## Crystals of space group P-4m2: calculated bulk modulus and net spin moment per atom

Collected here are the bulk modulus and net spin moment per atom of 6 crystals of space group P-4m2. None of the values is taken from experiment, since each was obtained in a PBE calculation with the unnamed code.

<table>
<tr><th>crystal</th><th>bulk modulus (GPa)</th><th>net moment per atom (μB)</th></tr>
<tr><td>MnHgS2</td><td>55.7</td><td>1.25</td></tr>
<tr><td>TiAl2GaSb4</td><td>46.5</td><td>0.12</td></tr>
<tr><td>ZnCuO2</td><td>127.3</td><td>0.22</td></tr>
<tr><td>MgMnSe2</td><td>46.5</td><td>0.00</td></tr>
<tr><td>MgMnTe2</td><td>35.8</td><td>0.00</td></tr>
<tr><td>MgMnS2</td><td>55.4</td><td>0.00</td></tr>
</table>

A close match in bulk modulus between MnHgS2 and MgMnS2, 55.7 GPa compared with 55.4 GPa, does not carry over to the net spin moment per atom, which is 1.25 μB for the former and 0.00 μB for the latter. As a rule, though not without exceptions, the crystals with a higher bulk modulus are also those with a larger net spin moment per atom. Not all crystals follow the trend, as MgMnS2 and TiAl2GaSb4 show. The bulk modulus is higher for MgMnS2 (55.4 GPa versus 46.5 GPa), but the net spin moment per atom of MgMnS2, 0.00 μB, is smaller than that of TiAl2GaSb4, 0.12 μB. For the 3 crystals that contain magnesium, the mean net spin moment per atom is 0.00 μB, and for all other crystals in the table it is 0.53 μB.